## Table of density, mean nearest-neighbour distance and formation energy for crystals of two elements

What follows is a table of density, mean nearest-neighbour distance and formation energy for 8 crystals of two elements, computed with PET-OMat-S in UPET 0.3.1. Unlike the other columns, the mean atomic mass is simply worked out from the formula and is not a computed result.

| crystal | density (g/cm³) | mean nearest-neighbour distance (Å) | formation energy (eV/atom) | mean atomic mass (u) |
|---|---|---|---|---|
| Sn3N4 (I-43d) | 6.404 | 2.08 | 0.276 | 59 |
| SnPb7 (P3m1) | 7.640 | 3.01 | 0.261 | 196 |
| FeCu3 (Cu3Au type) | 8.543 | 2.57 | 0.198 | 62 |
| Ge11Sn5 (Pm) | 5.192 | 2.56 | 0.062 | 87 |
| Zr3Hf (Pmmm) | 8.153 | 3.15 | 0.044 | 113 |
| ZrNb5 (P2/m) | 8.105 | 2.80 | 0.040 | 93 |
| SiGe (Pnnm) | 3.811 | 2.39 | 0.025 | 50 |
| AlCu3 (P-6m2) | 7.121 | 2.56 | -0.053 | 54 |

The mean nearest-neighbour distance ranges from 2.08 Å for Sn3N4 up to 3.15 Å for Zr3Hf. On the whole, the mean atomic mass goes up with the mean nearest-neighbour distance: where the mean nearest-neighbour distance is larger, the mean atomic mass is mostly higher too. Compare FeCu3 with Ge11Sn5: the mean nearest-neighbour distance is 2.57 Å for FeCu3 and 2.56 Å for Ge11Sn5, so FeCu3 has the larger mean nearest-neighbour distance. Even so, its mean atomic mass of 62 u is lower than the 87 u of Ge11Sn5.